Below are the Young's modulus and elastic constant C11 of 9 crystals of space group P-6m2. They were calculated with MACE-MPA-0. The program was MACE. The formula of each crystal gives its mean atomic mass. No calculation is involved in that value.

```
crystal     Young's modulus (GPa)  mean atomic mass (u)  C11 (GPa)
GaInCo2Cu2                    125                  71.6      216.1
Ga2InCuO4                     145                  47.7      217.1
Al5CuRu4                      191                  60.3      237.7
TaVBe2Ga2                     251                  64.9      297.7
TaNb2MoP4                     312                  73.3      327.1
MnMoN2                        419                  44.7      480.9
HfTi5N6                       426                  41.8      547.6
HfNb5N6                       461                  60.6      581.7
TaMo3N4                       471                  65.6      615.5
```

Sorted by Young's modulus, the crystals stand in the same order as sorted by elastic constant C11. There is no exception. 4 crystals in the table contain nitrogen. Their mean elastic constant C11 is 556.4 GPa. The mean for the other crystals is 259.1 GPa.